### Crystals of space group Cm and their minimum optical phonon frequency, estimated Vickers hardness and Debye temperature

We used UPET with PET-OMAD-S to calculate the minimum optical phonon frequency, estimated Vickers hardness and Debye temperature of 7 crystals of space group Cm. The table shows the values.

| crystal | min. optical phonon at Γ (cm⁻¹) | estimated Vickers hardness (GPa) | elastic Debye temperature (K) |
|---|---|---|---|
| Ga6Sb5P | 39 | 4 | 251.0 |
| Si3GeSn2 | 53 | 4 | 287.7 |
| Ge9Sn | 50 | 5 | 290.9 |
| Ga6AsP5 | 66 | 7 | 383.2 |
| Al6AsP5 | 81 | 6 | 481.4 |
| B4Sb2AsP | 102 | 14 | 544.5 |
| B6AsP5 | 154 | 19 | 875.7 |

Crystals with a higher minimum optical phonon frequency mostly have a higher Debye temperature as well. Si3GeSn2 and Ge9Sn go against this tendency. The minimum optical phonon frequency of Si3GeSn2 is higher (53 cm⁻¹ against 50 cm⁻¹), yet its Debye temperature is lower (287.7 K against 290.9 K). Crystals that contain arsenic (4 of them) have a mean minimum optical phonon frequency of 101 cm⁻¹, compared with 47 cm⁻¹ for the others.